We ran G0W0@PBE in VASP on 15 crystals of three elements. What came out is the minimum direct gaps you see in the table. Structures first, then these numbers. The structures were relaxed with PBE. Don't count the mean atomic mass as a result. It comes from the formula alone.

```
crystal          structure  minimum direct gap (eV)  mean atomic mass (u)
Y2Te2Se              P-6m2                      2.3                   102
Cs5ICl4             P4/mmm                      6.3                    93
PbTiO3    cubic perovskite                      3.0                    61
GaAl3As4                Pm                      1.8                    56
CsNbO3                Amm2                      6.4                    55
BaSrF4              P4/mmm                      9.6                    50
ScTaO4                Cmmm                      3.9                    48
NbNO                I4_1md                      2.2                    41
Y3AlO6                  R3                      6.3                    39
KNbO3                 Amm2                      4.5                    36
Na2SeO               P-6m2                      1.5                    35
GeSnC6               P-42m                      1.6                    33
Li2BrCl               R-3m                      7.4                    32
TiGeO4                Pmmm                      2.8                    31
ZnHF          half-Heusler                      3.2                    28
```

For the minimum direct gap, the two ends are BaSrF4 at 9.6 eV and Na2SeO at 1.5 eV. The minimum direct gap doesn't tell you much about the mean atomic mass here. They aren't related in any clear way. Here's a pair worth a look. Minimum direct gap: 6.3 eV for Cs5ICl4, 6.4 eV for CsNbO3. Close. Mean atomic mass: 93 u and 55 u. Not close.